This section reports the effective hole mass and density of 13 crystals of space group C2. The values were computed at the PBEsol level using SIESTA. The mean atomic mass requires no calculation of the crystal. It is fixed by the composition.

| crystal | hole mass (mₑ) | density (g/cm³) | mean atomic mass (u) |
|---|---|---|---|
| Zn2GaIn3Te8 | 0.175 | 5.70 | 112 |
| Zn2Ga3InTe8 | 0.186 | 5.63 | 105 |
| Mg4Hg2Te4SeS | 0.306 | 4.97 | 93 |
| ZnIn4CdSe8 | 0.213 | 5.46 | 91 |
| In2Ag2TeS3 | 0.148 | 5.28 | 84 |
| In2CdSe2S2 | 0.249 | 5.07 | 81 |
| PtSn3Se2S6 | 0.960 | 5.26 | 75 |
| Si3Pb2C5 | 0.591 | 7.08 | 56 |
| Al2Ga4As3P3 | 0.192 | 4.12 | 54 |
| V2CdHgO7 | 1.692 | 5.57 | 48 |
| Y2Sc2AlInN6 | 0.939 | 5.62 | 41 |
| B5Sb2AsN2 | 0.776 | 5.75 | 40 |
| MgHfSi2O7 | 2.342 | 4.89 | 34 |

The table shows a tendency for the effective hole mass to decrease as the mean atomic mass increases. The tendency does not hold for Mg4Hg2Te4SeS and Al2Ga4As3P3. Of the two, Mg4Hg2Te4SeS has the higher mean atomic mass, at 93 u compared with 54 u. Its effective hole mass, however, is larger: 0.306 mₑ compared with 0.192 mₑ. The mean effective hole mass is 0.204 mₑ for the 4 crystals that contain tellurium. It is 0.884 mₑ for all other crystals in the table. The effective hole mass ranges from 0.148 mₑ for In2Ag2TeS3 to 2.342 mₑ for MgHfSi2O7.